Below are 6 single layers that contain tellurium. Their effective electron mass, band gap and effective hole mass come from r2SCAN calculations run in VASP. Structural relaxation was done first, with r2SCAN+rVV10, and the calculations here were run on the resulting structures.

| crystal | electron mass (mₑ) | band gap (eV) | hole mass (mₑ) |
|---|---|---|---|
| GeSnSb4Te8 | 0.10 | 0.621 | 0.4 |
| Ge2Sb4Te5Se3 | 0.14 | 0.763 | 0.4 |
| SnBiSbTe4 | 0.13 | 0.876 | 0.2 |
| WMoTe4 | 0.40 | 1.170 | 0.5 |
| MoTe4Br | 0.47 | 1.263 | 0.7 |
| MoTeSe | 0.57 | 1.379 | 0.8 |

Sorting by band gap roughly sorts by effective electron mass as well, in the same direction. One case against the tendency: SnBiSbTe4 has a band gap of 0.876 eV and Ge2Sb4Te5Se3 one of 0.763 eV, but the effective electron mass of SnBiSbTe4 (0.13 mₑ) is smaller than that of Ge2Sb4Te5Se3 (0.14 mₑ). Taking only the 3 crystals that contain molybdenum, the mean band gap comes to 1.271 eV, against 0.753 eV for the remaining ones. The band gap ranges from 0.621 eV for GeSnSb4Te8 up to 1.379 eV for MoTeSe.